# Fermi velocity, density and volume per atom for a set of crystals that contain selenium

Here we give the Fermi velocity, density and volume per atom of 8 crystals that contain selenium. The values come from AM05 calculations in VASP 6.6.1. The mean atomic mass comes from the formula alone, not from the calculations.

```
crystal	structure	mean Fermi velocity (×10⁵ m/s)	density (g/cm³)	volume per atom (Å³)	mean atomic mass (u)
MgCuSe2	P3m1	3.4	4.42	23.06	61.4
CoNiSe2	R-3m	2.0	6.72	17.03	68.9
CuSe	zinc blende	5.4	5.96	19.85	71.3
YSe	rock salt	8.5	6.04	23.07	83.9
Cd2SeS	P4/mmm	3.2	6.57	21.24	84.0
Cd2SeS	R-3m	3.1	6.58	21.19	84.0
WSe3	ReO3 type	5.9	5.98	29.21	105.2
InPbSe2	P4/mmm	6.0	7.40	26.93	120.0
```

The table shows a trend. When the volume per atom is larger, the Fermi velocity is mostly higher too. CuSe and Cd2SeS (P4/mmm) are a counterexample. With 21.24 Å³ against 19.85 Å³, Cd2SeS (P4/mmm) has the larger volume per atom. But its Fermi velocity is lower: 3.2 ×10⁵ m/s, against 5.4 ×10⁵ m/s for CuSe. The Fermi velocity is highest for YSe (8.5 ×10⁵ m/s) and lowest for CoNiSe2 (2.0 ×10⁵ m/s). Compare MgCuSe2 with YSe. Their volume per atom is close, 23.06 Å³ and 23.07 Å³. But the Fermi velocity is 3.4 ×10⁵ m/s for MgCuSe2 and 8.5 ×10⁵ m/s for YSe.